**Table of ionisation energy, band gap and electron affinity for films that contain chlorine**

Listed are 11 films that contain chlorine with their ionisation energy, band gap and electron affinity, all calculated with HSE06@PBE as implemented in GPAW. All crystal structures are those relaxed with r2SCAN before the present runs.

```json
[
  {"crystal": "KClO3(11-20)", "crystal structure": "R3m", "film": "14.3 Å", "ionisation energy (eV)": 7.4, "band gap (eV)": 6.679, "electron affinity (eV)": 0.76},
  {"crystal": "BaCSNCl(010)", "crystal structure": "P2_1/m", "film": "9.3 Å", "ionisation energy (eV)": 6.4, "band gap (eV)": 5.252, "electron affinity (eV)": 1.17},
  {"crystal": "CaClF(11-20)", "crystal structure": "P6_3/mmc", "film": "7.9 Å", "ionisation energy (eV)": 8.2, "band gap (eV)": 6.901, "electron affinity (eV)": 1.31},
  {"crystal": "NaCl(001)", "crystal structure": "rock salt", "film": "5.6 Å", "ionisation energy (eV)": 7.9, "band gap (eV)": 6.399, "electron affinity (eV)": 1.46},
  {"crystal": "Li2HCl(11-20)", "crystal structure": "R-3m", "film": "15.0 Å", "ionisation energy (eV)": 6.2, "band gap (eV)": 4.686, "electron affinity (eV)": 1.55},
  {"crystal": "BaCl2(010)", "crystal structure": "Pnma", "film": "7.0 Å", "ionisation energy (eV)": 8.0, "band gap (eV)": 6.419, "electron affinity (eV)": 1.55},
  {"crystal": "CaCl2(010)", "crystal structure": "Pnnm", "film": "6.5 Å", "ionisation energy (eV)": 8.8, "band gap (eV)": 6.685, "electron affinity (eV)": 2.07},
  {"crystal": "InCl(001)", "crystal structure": "Cmcm", "film": "20.3 Å", "ionisation energy (eV)": 5.2, "band gap (eV)": 2.083, "electron affinity (eV)": 3.15},
  {"crystal": "PbCl2(010)", "crystal structure": "Pnma", "film": "9.0 Å", "ionisation energy (eV)": 7.8, "band gap (eV)": 4.544, "electron affinity (eV)": 3.28},
  {"crystal": "Cs2SnCl6(111)", "crystal structure": "Fm-3m", "film": "11.9 Å", "ionisation energy (eV)": 7.8, "band gap (eV)": 4.204, "electron affinity (eV)": 3.59},
  {"crystal": "AgCl(001)", "crystal structure": "rock salt", "film": "16.3 Å", "ionisation energy (eV)": 6.6, "band gap (eV)": 2.467, "electron affinity (eV)": 4.17}
]
```

The electron affinities span 0.76 eV (KClO3(11-20)) to 4.17 eV (AgCl(001)). Crystals with a larger electron affinity mostly have a smaller band gap, though not without exception. CaCl2(010) and BaCSNCl(010) go against this tendency: CaCl2(010) has the larger electron affinity (2.07 eV against 1.17 eV), yet its band gap is larger (6.685 eV against 5.252 eV).